### Calculated volume per atom, elastic constant C33 and minimum optical phonon frequency of crystals that contain magnesium

For 15 crystals that contain magnesium I calculated the volume per atom, elastic constant C33 and minimum optical phonon frequency with PBEsol, running the calculations in VASP. The table lists the results.

| crystal | structure | volume per atom (Å³) | C33 (GPa) | min. optical phonon at Γ (cm⁻¹) |
|---|---|---|---|---|
| MgTe3 | P-42_1m | 32.75 | 26 | 30.1 |
| MgHgTeSe | P3m1 | 30.91 | 71 | 26.0 |
| MgHg2S3 | P3m1 | 24.48 | 88 | 24.1 |
| Mg3Hg2S5 | I-4m2 | 23.68 | 66 | 22.5 |
| SrMg2AsP | P3m1 | 23.67 | 95 | 115.2 |
| MgZnSe2 | P-6m2 | 23.20 | 77 | −101.7 |
| MgS3 | P-42_1m | 22.61 | 10 | 69.1 |
| Li2MgSn | P6_3/mmc | 21.26 | 63 | 31.3 |
| KMgScN2 | P-4m2 | 18.89 | 69 | 53.0 |
| MgIn2GeN4 | I-4 | 13.50 | 201 | 136.2 |
| MgPbO3 | R3c | 12.10 | 185 | 129.6 |
| MgSiN2 | P3m1 | 10.87 | 324 | 202.2 |
| MgCuO2 | P-4m2 | 10.59 | 100 | 202.0 |
| Mg6CdO7 | I4/mmm | 10.06 | 261 | 84.8 |
| MgCO3 | R-3c | 9.28 | 150 | 213.2 |

The minimum optical phonon frequency is highest for MgCO3, at 213.2 cm⁻¹, and lowest for MgZnSe2, at −101.7 cm⁻¹. The volume per atom and the minimum optical phonon frequency tend to run against each other: where the volume per atom is larger, the minimum optical phonon frequency is mostly lower. MgTe3 has a larger volume per atom than MgZnSe2 (32.75 Å³ against 23.20 Å³), yet its minimum optical phonon frequency is higher (30.1 cm⁻¹ against −101.7 cm⁻¹). For the 4 crystals that contain oxygen, the minimum optical phonon frequency averages 157.4 cm⁻¹, against 55.3 cm⁻¹ for the remaining ones.

In this table, a negative frequency stands for an imaginary one. An imaginary frequency means that the structure is not stable in this form.